# Formation energy and volume per atom of crystals that contain silver

We use the unnamed code with PBE to calculate the formation energy and volume per atom of 19 crystals that contain silver. The table shows the results.

```
crystal,structure,formation energy (eV/atom),volume per atom (Å³)
ScAgSO,I-4m2,-1.39,16.44
AgAsO3,C2/c,-0.82,15.86
LiAg3O2,Ibam,-0.58,14.52
In3Ag2Au3Pd4,Imm2,-0.30,17.70
Ca3Ag2,P4/mbm,-0.30,29.25
Li2In2Ag,R3m,-0.25,19.68
Ag2GeS3,Cmc2_1,-0.23,22.99
AgPtSnSb,Pmn2_1,-0.16,21.69
Na8InAg3Pb4,P-6m2,-0.09,29.32
LiTi4CuAg2,P4mm,-0.05,16.73
In8NiAg3,P422,-0.04,22.22
Zn3Ga2Ag3,Pmm2,-0.01,16.74
AlAg6As,Pmm2,0.01,17.73
InAg9GeBi,P3m1,0.05,19.42
InCuAgSn,Pm,0.06,21.06
Cu3Ag3Sn2,P4mm,0.08,17.40
Co10AgPd3,Pm,0.14,12.54
AgAu2Sb2,I4/mmm,0.17,23.49
AlCoAg2,R-3m,0.22,15.66
```

Of all the crystals here, Na8InAg3Pb4 shows the largest volume per atom, at 29.32 Å³, while Co10AgPd3 shows the smallest volume per atom, at 12.54 Å³. For this set of crystals, knowing the volume per atom tells us little about the formation energy. AgAsO3 and AlCoAg2 have nearly the same volume per atom (15.86 Å³ and 15.66 Å³), but their formation energies differ clearly (-0.82 eV/atom and 0.22 eV/atom).